For 12 crystals of space group Cmmm, the volume per atom, formation energy and net spin moment per atom were calculated with PBEsol, using VASP, and the results are collected in the following table.

| crystal | volume per atom (Å³) | formation energy (eV/atom) | net moment per atom (μB) |
|---|---|---|---|
| HfVS4 | 19.6 | −1.075 | 0.156 |
| MnFe2Ni9 | 10.7 | −0.087 | 1.193 |
| UWB4 | 10.2 | −0.519 | 0.085 |
| Fe2CoCu | 11.0 | 0.095 | 1.609 |
| VSnO4 | 11.0 | −2.052 | 0.167 |
| La3TiAl2O9 | 11.2 | −3.383 | 0.062 |
| Al3FeNi4 | 11.5 | −0.495 | 0.369 |
| Fe3Cu | 11.1 | 0.149 | 1.681 |
| EuCd2Ag3 | 21.5 | −0.222 | 1.182 |
| TaFeTe2O2 | 17.4 | −1.044 | 0.000 |
| HfTi3Se8 | 20.5 | −0.803 | 0.106 |
| AlInFe4B4 | 9.6 | −0.294 | 0.445 |

The net spin moment per atom ranges from 0.000 μB for TaFeTe2O2 to 1.681 μB for Fe3Cu. As a rule, though not without exceptions, the formation energy is higher for those crystals whose net spin moment per atom is larger. Exceptions do occur. For VSnO4, a net spin moment per atom of 0.167 μB is found together with a formation energy of −2.052 eV/atom, and for UWB4, a net spin moment per atom of 0.085 μB together with a formation energy of −0.519 eV/atom. Thus VSnO4 has the larger net spin moment per atom, but its formation energy is lower. Averaged over the 3 crystals that contain oxygen, the net spin moment per atom comes to 0.076 μB, against 0.758 μB for the crystals that do not.